The table lists the outward shift of the neighbours, maximum shift of a host atom and gap between filled and empty levels of 9 point defects in crystals that contain tin, as calculated with r2SCAN in the unnamed code.

```
crystal     crystal structure                                                       defect  mean outward shift of neighbours (Å)  max. shift of a host atom (Å)  gap between filled and empty levels (eV)
Si2Ge3Sn                 P3m1            Ge-on-Sn antisite (site 1 of 2), cell of 48 atoms                                 -0.12                          0.147                                      0.00
Si3Ge4Sn                P-43m                          Si-on-Ge antisite, cell of 32 atoms                                 -0.03                          0.034                                      0.50
Cu4SnP10                  R3m                    P vacancy (site 4 of 4), cell of 29 atoms                                 -0.03                          0.426                                      0.00
CdSn4Se5                 I4/m  Cd-on-Se antisite (next to 2 Cd and 4 Sn), cell of 30 atoms                                  0.04                          0.172                                      0.00
MgCdSn2O6                  R3                          Cd-on-Mg antisite, cell of 40 atoms                                  0.11                          0.163                                      2.35
AuSnAs                     C2                          Sn-on-As antisite, cell of 36 atoms                                  0.13                          0.187                                      0.00
SrSnS3                   Pnma                                 Sn vacancy, cell of 39 atoms                                  0.22                          1.089                                      0.71
Si2Ge3SnN8                 Pm            Sn-on-Si antisite (site 2 of 2), cell of 42 atoms                                  0.24                          0.444                                      2.65
Si4SnC5                 I-4m2             Si-on-C antisite (site 3 of 3), cell of 50 atoms                                  0.25                          0.271                                      0.85
```

Crystals with a larger gap between filled and empty levels mostly have a larger outward shift of the neighbours as well. One exception is given by the Si-on-Ge antisite in Si3Ge4Sn and the Sn-on-As antisite in AuSnAs, with values of gap between filled and empty levels of 0.50 eV and 0.00 eV and values of outward shift of the neighbours of -0.03 Å and 0.13 Å. Here the crystal with the larger gap between filled and empty levels, the Si-on-Ge antisite in Si3Ge4Sn, has the smaller outward shift of the neighbours. Of the listed crystals, the Si-on-C antisite in Si4SnC5 has the largest outward shift of the neighbours, at 0.25 Å, and the Ge-on-Sn antisite in Si2Ge3Sn the smallest, at -0.12 Å.